A table of crystals that contain antimony with their mean nearest-neighbour distance and formation energy

Below are 12 crystals that contain antimony. Their mean nearest-neighbour distance and formation energy come from LDA calculations carried out in CP2K. The mean atomic mass was obtained from the chemical formula rather than from the calculations.

| crystal | structure | mean nearest-neighbour distance (Å) | mean atomic mass (u) | formation energy (eV/atom) |
|---|---|---|---|---|
| InB6Sb5P2 | R3m | 2.17 | 60.74 | 0.24 |
| Ga2SbP | P4/mmm | 2.69 | 73.05 | 0.10 |
| BiSb5Te5Se | P3m1 | 3.00 | 127.90 | -0.13 |
| In3Sb2As | Imm2 | 2.68 | 110.48 | -0.13 |
| In4SbAsP2 | R3m | 2.58 | 89.74 | -0.15 |
| AlGa2InSb3As | Cm | 2.56 | 90.18 | -0.17 |
| B3SbN4 | Pmm2 | 1.48 | 26.28 | -0.18 |
| Ga4Sb2PN | I-4 | 2.19 | 70.92 | -0.23 |
| InBi2SbTe4S2 | Pm | 2.86 | 122.91 | -0.29 |
| ScInGe2Sb2Te8 | R3m | 2.90 | 112.10 | -0.33 |
| Al4SbAs2P | R3m | 2.43 | 51.31 | -0.42 |
| NaMgSb | P4/nmm | 2.95 | 56.35 | -0.52 |

The mean nearest-neighbour distance and the mean atomic mass tend to rise together: a larger mean nearest-neighbour distance usually means a higher mean atomic mass. The tendency does not hold for NaMgSb and AlGa2InSb3As. Although NaMgSb has the larger mean nearest-neighbour distance, 2.95 Å compared with 2.56 Å, its mean atomic mass of 56.35 u is lower than the 90.18 u of AlGa2InSb3As. Of all entries, BiSb5Te5Se has the largest mean nearest-neighbour distance (3.00 Å) and B3SbN4 has the smallest (1.48 Å). With mean nearest-neighbour distances of 2.90 Å and 2.95 Å, ScInGe2Sb2Te8 and NaMgSb are almost equal in this respect. Their mean atomic masses, 112.10 u and 56.35 u, are not.